Calculations with r2SCAN in VASP provide the Fermi velocity, lattice parameter b and lattice parameter c of the 8 crystals of space group Cmme shown in the table below.

```json
[
  {"crystal": "AgMo", "mean Fermi velocity (×10⁵ m/s)": 6.01, "b (Å)": 4.4700, "c (Å)": 9.277},
  {"crystal": "NbW", "mean Fermi velocity (×10⁵ m/s)": 6.01, "b (Å)": 4.5739, "c (Å)": 9.168},
  {"crystal": "NbMo", "mean Fermi velocity (×10⁵ m/s)": 6.32, "b (Å)": 4.5841, "c (Å)": 9.101},
  {"crystal": "TaW", "mean Fermi velocity (×10⁵ m/s)": 6.00, "b (Å)": 4.6208, "c (Å)": 9.068},
  {"crystal": "TiMo", "mean Fermi velocity (×10⁵ m/s)": 3.04, "b (Å)": 4.6129, "c (Å)": 8.939},
  {"crystal": "AlW", "mean Fermi velocity (×10⁵ m/s)": 4.88, "b (Å)": 4.4188, "c (Å)": 8.819},
  {"crystal": "AlMo", "mean Fermi velocity (×10⁵ m/s)": 4.97, "b (Å)": 4.4364, "c (Å)": 8.774},
  {"crystal": "NbAl", "mean Fermi velocity (×10⁵ m/s)": 5.00, "b (Å)": 4.3541, "c (Å)": 8.515}
]
```

Within this set, the highest Fermi velocity belongs to NbMo (6.32 ×10⁵ m/s), while the lowest Fermi velocity is found for TiMo (3.04 ×10⁵ m/s). A higher Fermi velocity is, for the most part, accompanied by a larger lattice parameter c. NbAl departs from this tendency. Its Fermi velocity is higher than that of TiMo (5.00 ×10⁵ m/s against 3.04 ×10⁵ m/s), yet its lattice parameter c is smaller (8.515 Å against 8.939 Å).